Table of maximum atomic spin moments for crystals of space group I-4m2

Using the unnamed code, I obtained the maximum atomic spin moments of 7 crystals of space group I-4m2 at the r2SCAN level. These calculated values are listed in the table. The crystal structures were relaxed beforehand with PBE. Unlike the other columns, the mean atomic mass is not a result of the calculations but is fixed by the formula.

```
crystal    max. spin moment of an atom (μB)  mean atomic mass (u)
CaCoAgAs2                               1.7                    71
CaCoPdAs2                               1.6                    71
CaCoPdP2                                1.5                    53
TaFeO4                                  3.8                    50
TiTaO4                                  0.5                    49
TiNbO4                                  0.4                    34
TiVO4                                   0.9                    27
```

I find the largest maximum atomic spin moment for TaFeO4 (3.8 μB) and the smallest maximum atomic spin moment for TiNbO4 (0.4 μB). Crystals with a higher mean atomic mass tend to have a larger maximum atomic spin moment as well, although the trend is not strict.

This does not hold for CaCoPdAs2 and TaFeO4. Although CaCoPdAs2 has the higher mean atomic mass (71 u against 50 u), its maximum atomic spin moment (1.6 μB) is smaller than that of TaFeO4 (3.8 μB). The series TiVO4 0.9 μB, TiNbO4 0.4 μB, TiTaO4 0.5 μB differs only in one element, taken down a group, but the maximum atomic spin moment shows no steady trend along it.